C-axis Drude plasma energy and bulk modulus of crystals of space group P-3m1

The table below lists the c-axis Drude plasma energy and bulk modulus of 20 crystals of space group P-3m1. All values were calculated with PBEsol in VASP 6.6.1.

```
crystal,c-axis Drude plasma energy (eV),bulk modulus (GPa)
TaMo2C2N,4.30,343.1
ZrTaN2,4.06,289.7
Zr2HfN3,8.02,275.2
CuIr,6.17,253.5
Hf2CO,4.50,228.2
Al3Fe2Ni,3.68,188.4
In3Ir2,4.21,151.6
Ti3Al2Mo,1.50,146.3
InAuPd2,5.79,145.8
Ga3Ni2,4.65,143.5
CdAg2Au,7.96,117.9
InCu2Au,6.92,115.6
Al2Cu,5.96,103.8
LiCd2Ag3,8.21,82.9
Li2CdAg3,6.96,65.8
SrAl2Si2,1.41,62.4
Y3Mg2Sn,3.02,54.0
Ga2PbH2,2.03,53.3
CaAl2Ga2,4.01,50.7
SrAl2Ga2,4.26,48.1
```

Sorting the crystals by c-axis Drude plasma energy did not bring them into any recognisable order of bulk modulus.